Computed work function and density of states near the Fermi level of films with (010) faces

Listed below are 12 films with (010) faces. For each, the work function and density of states near the Fermi level were calculated with LDA, using GPAW. A prior relaxation with PBEsol provided the structures for these calculations.

```
crystal         crystal structure                     film  work function (eV)  DOS within 0.2 eV of the Fermi level (states/eV per atom)
FeB4(010)                    Pnnm                   10.5 Å               6.015                                                       0.31
PdPtGe2(010)               Pmn2_1                   11.4 Å               4.903                                                       0.32
TiSiGe(010)                  C2/c                   16.7 Å               4.787                                                       0.48
TiGe2(010)                      –  11 Å, Ge at the surface               4.810                                                       0.54
PdPtSiGe(010)              P2_1/m                    3.6 Å               4.916                                                       0.63
TaWSi2Ge2(010)               Amm2                    7.0 Å               4.593                                                       0.67
HfTiSi2(010)               Pmc2_1                   10.2 Å               4.164                                                       0.70
CoNi3Si2(010)              P2_1/m                    7.3 Å               5.253                                                       0.70
TiNbSi2(010)                    –   8 Å, Nb at the surface               4.103                                                       0.81
Nb2WMo(010)                  Cmmm                    4.5 Å               4.789                                                       1.06
TiMo(010)                    Cmmm                    9.2 Å               4.858                                                       1.12
RuW2Mo(010)                     –   9 Å, Ru at the surface               5.061                                                       1.18
```

The work function and the density of states near the Fermi level show no clear relation in this table. The largest value of the density of states near the Fermi level is 1.18 states/eV per atom, for RuW2Mo(010). The smallest is 0.31 states/eV per atom, for FeB4(010).